# On the band gaps of crystals that contain copper

For 10 crystals that contain copper, band gaps were calculated with LDA+U in Quantum ESPRESSO and are tabulated below. Relaxation of the structures was done earlier with PBEsol. The column of mean atomic mass needs no calculation, since the formula fixes it.

| crystal | structure | band gap (eV) | mean atomic mass (u) |
|---|---|---|---|
| CuSbS2O8 | Pm | 0.942 | 31 |
| Be2GaCuS4 | I-42m | 2.342 | 35 |
| ScGaCu2O4 | C2/m | 1.831 | 38 |
| ScGaCu2O4 | P-3m1 | 1.561 | 38 |
| CuSbSe2O8 | Pm | 0.574 | 39 |
| ZnBeGaCuS4 | I-4 | 2.238 | 42 |
| ScInCu2O4 | C2/m | 1.570 | 44 |
| YCuO2 | R-3m | 3.293 | 46 |
| GaInCu2O4 | P-3m1 | 0.878 | 47 |
| Cu2WO4 | spinel | 1.786 | 54 |

In this set, the mean atomic mass does not follow the band gap in any clear way. The band gap spans from 0.574 eV for CuSbSe2O8 to 3.293 eV for YCuO2. These calculations say nothing about whether all of the crystals can be made. Some are known only on paper.